Films that contain palladium, calculated density of states near the Fermi level and work function

Calculations with PBEsol in Quantum ESPRESSO 7.5 were carried out for 12 films that contain palladium. The table lists the resulting density of states near the Fermi level and work function.

```
crystal            crystal structure                     film  DOS within 0.2 eV of the Fermi level (states/eV per atom)  work function (eV)
CaPd2SbAs(100)                     –   9 Å, Sb at the surface                                                      0.508               4.260
Zr2ZnPd(110)                  P4/mmm                    4.8 Å                                                      1.518               4.407
Co3NiPd(001)                       –   8 Å, Ni at the surface                                                      1.337               4.596
Co2Pd3(001)                        –  10 Å, Co at the surface                                                      1.281               4.598
NiPdSi2(010)                       –  11 Å, Si at the surface                                                      0.337               4.770
FeNi4Pd2(100)                   C2/m                   12.7 Å                                                      1.322               4.778
CoPdSi2(001)                    P2_1                    9.2 Å                                                      0.567               4.827
PdTe2(11-20)               CdI2 type                    6.1 Å                                                      0.387               4.897
Fe3Ni5Pd2B10(010)                  –   7 Å, Pd at the surface                                                      0.444               4.935
NiPdSi(11-20)                   P3m1                    7.9 Å                                                      0.587               4.956
NiPdPt(0001)                       –  13 Å, Pd at the surface                                                      1.595               5.142
PdPt(110)                     P4/mmm                   17.5 Å                                                      1.838               5.503
```

PdPt(110) came out with the largest work function, 5.503 eV. At the other end, CaPd2SbAs(100) gave 4.260 eV. Across these crystals, the work function gave no useful indication of the density of states near the Fermi level. The work function of FeNi4Pd2(100) (4.778 eV) was close to that of CoPdSi2(001) (4.827 eV), while the density of states near the Fermi level differed markedly, at 1.322 states/eV per atom and 0.567 states/eV per atom.